Comparing films that contain silicon by ionisation energy, surface energy and mean nearest-neighbour distance

Below you will find 7 films that contain silicon. Their ionisation energy, surface energy and mean nearest-neighbour distance were calculated with PBEsol, and GPAW was the program used.

| crystal | crystal structure | film | ionisation energy (eV) | surface energy (J/m²) | mean nearest-neighbour distance (Å) |
|---|---|---|---|---|---|
| SiGeN2O(100) | P2_1 | 4.8 Å | 6.940 | 1.68 | 1.6675 |
| Ge2SiN4(010) | P2_1/m | 4.6 Å | 6.052 | 2.46 | 1.7452 |
| CsSi(001) | Cmcm | 7.8 Å | 2.342 | 0.36 | 2.9869 |
| SiO2(001) | P4_32_12 | 7.0 Å | 8.077 | 2.03 | 1.5942 |
| Si2GeN4(010) | P2_1/m | 7.4 Å | 5.889 | 2.59 | 1.7155 |
| TaSi3C4(11-20) | P3m1 | 6.3 Å | 4.650 | 2.37 | 1.8471 |
| TiSiN2O(010) | Cc | 8.7 Å | 5.166 | 1.59 | 1.7007 |

As a general pattern, the ionisation energy tends to be lower where the mean nearest-neighbour distance is larger. Some crystals may not follow it. Looking closely, Ge2SiN4(010) and TiSiN2O(010) do not fit the pattern. The mean nearest-neighbour distance is 1.7452 Å for Ge2SiN4(010) and 1.7007 Å for TiSiN2O(010), while the ionisation energy is 6.052 eV for Ge2SiN4(010) and 5.166 eV for TiSiN2O(010), so the ionisation energy of Ge2SiN4(010) is higher. Here is another way to group the data. Taking only the 3 crystals that contain oxygen, the mean ionisation energy is 6.728 eV. All the others give 4.733 eV. The highest ionisation energy belongs to SiO2(001), at 8.077 eV. At the other end sits CsSi(001), whose ionisation energy of 2.342 eV is the lowest in the table.